## Table of mean nearest-neighbour distance and density for crystals that contain iron

This table gives mean nearest-neighbour distance and density for 8 crystals that contain iron. They were computed in VASP at the MS-B86bl level. The mean atomic mass is not a calculated result but follows from the formula.

| crystal | mean nearest-neighbour distance (Å) | mean atomic mass (u) | density (g/cm³) |
|---|---|---|---|
| FeSi2 (P4/mmm) | 2.3392 | 37.34 | 5.061 |
| AlFe3 (Fm-3m) | 2.4855 | 48.63 | 6.832 |
| FeSiGe (I4/mmm) | 2.3726 | 52.19 | 6.580 |
| NbFe3 (Cu3Au type) | 2.5830 | 65.11 | 8.872 |
| Fe3Mo (Cu3Au type) | 2.5440 | 65.87 | 9.396 |
| AlFeNiIr (Pmmm) | 2.5591 | 83.44 | 10.993 |
| TaFe3 (Cu3Au type) | 2.5821 | 87.12 | 11.884 |
| Fe3Pt (Cu3Au type) | 2.6314 | 90.65 | 11.684 |

The mean nearest-neighbour distance is largest for Fe3Pt (2.6314 Å) and smallest for FeSi2 (2.3392 Å). Where the mean nearest-neighbour distance is larger, the mean atomic mass is mostly higher too. NbFe3 departs from this pattern relative to AlFeNiIr. Its mean nearest-neighbour distance is larger, 2.5830 Å against 2.5591 Å, while its mean atomic mass is lower, 65.11 u against 83.44 u.